**Computed gap between filled and empty levels, change in volume per atom and distance to the site's neighbours of point defects in crystals that contain germanium**

We run the unnamed code with HSE06 on 9 point defects in crystals that contain germanium and report their calculated gap between filled and empty levels, change in volume per atom and distance to the site's neighbours in the table.

```
crystal     crystal structure                      defect  gap between filled and empty levels (eV)  change in volume (%)  mean distance to neighbours (Å)
Zn2GeSnAs4                I-4  Si-doped, cell of 40 atoms                                     0.937                  −1.7                           2.3878
Na2Ge3P3                 C2/m  Mg-doped, cell of 32 atoms                                     0.000                  −1.0                           3.3158
Ge                    diamond                    6.25% Li                                     0.000                  −0.5                           2.7564
ZnCu2GeSe4              I-42m  As-doped, cell of 32 atoms                                     0.000                  −0.2                           2.3967
ZnAg2GeSe4                I-4  As-doped, cell of 32 atoms                                     0.727                  −0.2                           2.5079
GeS2                    I-42d                    3.12% Te                                     3.049                   1.7                           2.5373
Ga4GeO8                  C2/m   P-doped, cell of 39 atoms                                     2.020                   2.4                           2.2818
GeNi2O4                spinel  Pb-doped, cell of 28 atoms                                     2.220                   4.3                           2.0402
ZnGeO3                    R3c   P-doped, cell of 40 atoms                                     1.899                   4.4                           2.1972
```

The distance to the site's neighbours reaches its maximum for Mg-doped Na2Ge3P3 (3.3158 Å) and its minimum for Pb-doped GeNi2O4 (2.0402 Å). A larger change in volume per atom tends to go with a smaller distance to the site's neighbours in this set. One exception involves GeS2 with 3.12% Te and Si-doped Zn2GeSnAs4. The change in volume per atom of GeS2 with 3.12% Te is larger (1.7 % against −1.7 %), but its distance to the site's neighbours is larger (2.5373 Å against 2.3878 Å).